Crystals of two elements: densities of states near the Fermi level

Below you'll find 13 crystals of two elements with their densities of states near the Fermi level. These are calculated values. The method was SCAN, run in VASP. The crystal structures had been relaxed beforehand with PBE, a different method from the one used here. The mean atomic mass column comes straight from the formula, not from any calculation.

```
crystal   structure  DOS within 0.2 eV of the Fermi level (states/eV per atom)  mean atomic mass (u)
NbIr3    Cu3Au type                                                       0.35                 167.4
Mg3W2          Fmmm                                                       0.46                  88.1
Ni3Pd          Pmmn                                                       0.68                  70.6
NiAs2          Pnnm                                                       0.36                  69.5
Hg2B         rutile                                                       0.33                 137.3
Fe5Ni3        Im-3m                                                       1.18                  56.9
TiC          P6_3mc                                                       0.10                  29.9
TiW5           Cmmm                                                       0.47                 161.2
VSi2         I4/mmm                                                       0.39                  35.7
Al3W2          Fmmm                                                       0.46                  89.7
CdSb4        P2_1/c                                                       0.08                 119.9
MoB2           R-3m                                                       0.30                  39.2
MnNi3    Cu3Au type                                                       0.46                  57.8
```

Sorting by mean atomic mass doesn't bring the density of states near the Fermi level into any clear order. For density of states near the Fermi level, Fe5Ni3 is at the top with 1.18 states/eV per atom. CdSb4 is at the bottom with 0.08 states/eV per atom. Split the table by whether the crystals contain nickel. The 4 that do average 0.67 states/eV per atom in density of states near the Fermi level, the others 0.33 states/eV per atom.